## Band gaps results for crystals of space group P2_1/m

The table below lists the band gaps of 8 crystals of space group P2_1/m, calculated with LDA (VWN) in FLEUR. Before these calculations, all structures were relaxed with rev-vdW-DF2. The mean atomic mass listed was obtained from the formula of each crystal.

```
crystal   mean atomic mass (u)  band gap (eV)
GeSnTeSe                 99.48          0.393
CdSnO2                   65.78          0.553
ZnSnO2                   54.02          1.104
SnPb2O3                  96.85          0.475
Ge2TeSe                  87.96          0.204
MoTe2                   117.05          0.000
Sn2SeS                   87.11          0.574
GeSnS2                   63.86          0.732
```

The band gap ranged from 0.000 eV for MoTe2 to 1.104 eV for ZnSnO2. A higher mean atomic mass mostly went together with a smaller band gap. GeSnTeSe and Ge2TeSe went against this trend. GeSnTeSe had the higher mean atomic mass of the two (99.48 u against 87.96 u), yet its band gap was larger: 0.393 eV against 0.204 eV.